### Computed density of states near the Fermi level, density and lattice parameter a for crystals of space group P4/mmm that contain hydrogen

What follows are the calculated density of states near the Fermi level, density and lattice parameter a of 10 crystals of space group P4/mmm that contain hydrogen. The method was PBE, and the program was Quantum ESPRESSO.

| crystal | DOS within 0.2 eV of the Fermi level (states/eV per atom) | density (g/cm³) | a (Å) |
|---|---|---|---|
| InH2F | 0.07 | 3.6 | 3.80 |
| CdPbH4 | 0.12 | 7.0 | 3.76 |
| SrMgH4 | 0.05 | 2.6 | 3.72 |
| SrZnH4 | 0.12 | 3.7 | 3.65 |
| K2FeCuH6 | 0.45 | 3.0 | 3.51 |
| GaH2F | 0.06 | 3.2 | 3.44 |
| SiTeH2 | 0.34 | 4.1 | 3.42 |
| SiH2S | 0.23 | 2.1 | 3.39 |
| SiH2Se | 0.34 | 3.3 | 3.38 |
| LiCuH2 | 0.06 | 4.1 | 2.70 |

In this table, the density of states near the Fermi level and the lattice parameter a show no clear relation. Of all the crystals here, K2FeCuH6 has the highest density of states near the Fermi level, at 0.45 states/eV per atom. SrMgH4 has the lowest, at 0.05 states/eV per atom.